# Minimum direct gap, electron affinity and layer spacing of sheets that contain iodine

The table lists the minimum direct gap, electron affinity and layer spacing of 6 sheets that contain iodine, all calculated with LDA in SIESTA 5.4.2.

```
crystal,form,minimum direct gap (eV),electron affinity (eV),layer spacing (Å)
ZrIN,2 layers,1.102,4.7,9.158
HfIN,2 layers,2.064,4.3,10.318
CdI2,"parallel, I over Cd",2.352,4.2,6.737
PbI2,"turned 180°, I over a deeper I",2.377,3.7,6.846
YIO,3 layers,3.574,3.1,8.969
MgI2,3 layers,3.937,2.9,6.699
```

The layer spacing ranges from 6.699 Å for MgI2 up to 10.318 Å for HfIN. On the whole, the layer spacing is larger where the electron affinity is larger, although the rule is not strict. Not every pair fits, however. Compared with YIO, CdI2 has the larger electron affinity, 4.2 eV against 3.1 eV, and still its layer spacing of 6.737 Å is smaller than the 8.969 Å of YIO.